The electron affinity and ionisation energy in the following table are calculated values. They were obtained with LDA in VASP for 18 sheets that contain selenium. Note the two steps: the structures were relaxed with PBE+D3(BJ), and the properties were calculated afterwards with a different method.

```json
[
  {"crystal": "HfSn2SeS5", "form": "2 layers", "electron affinity (eV)": 5.874, "ionisation energy (eV)": 6.251},
  {"crystal": "GeSn2Se6", "form": "3 layers", "electron affinity (eV)": 5.754, "ionisation energy (eV)": 5.998},
  {"crystal": "NbBiSe2S2", "form": "single layer", "electron affinity (eV)": 5.505, "ionisation energy (eV)": 5.751},
  {"crystal": "ZrHf2Se3S3", "form": "2 layers", "electron affinity (eV)": 5.479, "ionisation energy (eV)": 5.942},
  {"crystal": "Hf4Se3S5", "form": "single layer", "electron affinity (eV)": 5.475, "ionisation energy (eV)": 6.064},
  {"crystal": "Bi2Se2S", "form": "2 layers", "electron affinity (eV)": 5.402, "ionisation energy (eV)": 5.837},
  {"crystal": "ZrHfSe4", "form": "single layer", "electron affinity (eV)": 5.399, "ionisation energy (eV)": 5.692},
  {"crystal": "Bi4TeSe5", "form": "2 layers", "electron affinity (eV)": 5.337, "ionisation energy (eV)": 5.747},
  {"crystal": "ZrSe3", "form": "single layer", "electron affinity (eV)": 5.215, "ionisation energy (eV)": 5.434},
  {"crystal": "GaInSe2", "form": "4 layers", "electron affinity (eV)": 5.120, "ionisation energy (eV)": 5.683},
  {"crystal": "Y2Se3", "form": "3 layers", "electron affinity (eV)": 5.052, "ionisation energy (eV)": 6.649},
  {"crystal": "PtSnSe4", "form": "single layer", "electron affinity (eV)": 4.923, "ionisation energy (eV)": 5.635},
  {"crystal": "As4Se3S3", "form": "2 layers", "electron affinity (eV)": 4.727, "ionisation energy (eV)": 5.497},
  {"crystal": "In4Te2SeS", "form": "single layer", "electron affinity (eV)": 4.561, "ionisation energy (eV)": 5.895},
  {"crystal": "MoSe2", "form": "3 layers", "electron affinity (eV)": 4.349, "ionisation energy (eV)": 5.220},
  {"crystal": "WSeS", "form": "3 layers", "electron affinity (eV)": 4.179, "ionisation energy (eV)": 5.187},
  {"crystal": "As2Se3", "form": "single layer", "electron affinity (eV)": 4.090, "ionisation energy (eV)": 5.446},
  {"crystal": "WTeSe", "form": "2 layers", "electron affinity (eV)": 3.997, "ionisation energy (eV)": 4.998}
]
```

The ionisation energy and the electron affinity tend to move together in this table, although not every pair of crystals follows the pattern. Y2Se3 and NbBiSe2S2 go against this tendency. The ionisation energy is 6.649 eV for Y2Se3 and 5.751 eV for NbBiSe2S2, so it is higher for Y2Se3, but the electron affinity of Y2Se3 is smaller: 5.052 eV compared with 5.505 eV. ZrSe3 and As2Se3 have nearly the same ionisation energy (5.434 eV and 5.446 eV), but their electron affinity differs clearly: 5.215 eV against 4.090 eV.